We look at 12 crystals that contain iron in this table. The maximum atomic spin moments were calculated with PBEsol, using SIESTA. The structures used here come from an earlier relaxation with PBE. Unlike the other columns, the mean atomic mass depends only on the formula.

```
crystal,structure,mean atomic mass (u),max. spin moment of an atom (μB)
TaFeO4,I-4m2,50.1,3.815
Na2FeCoF6,C2/m,27.5,3.756
Fe7Co5Pt2,Cmmm,76.8,2.941
Fe2CoPt,Amm2,91.4,2.818
Fe2Co2Ni,Imm2,57.6,2.624
LaYFe2O6,P4/mmm,43.5,2.571
Al2Ga2Fe7,P-6m2,53.1,2.409
Fe3W2MoGe2,Pmmm,97.1,2.384
Fe3W3Ge2,Pmmm,108.0,2.336
ZnFe6HgC2,Fm-3m,62.5,1.532
NaFe2S4,P2/m,37.6,1.437
TaFeS4,Cmmm,60.8,1.288
```

The largest maximum atomic spin moment belongs to TaFeO4 (3.815 μB). The smallest maximum atomic spin moment belongs to TaFeS4 (1.288 μB). Knowing the maximum atomic spin moment of a crystal in this table does not tell you much about its mean atomic mass. Among the crystals that contain cobalt, 4 in all, the mean maximum atomic spin moment is 3.035 μB. Among the others it is 2.221 μB.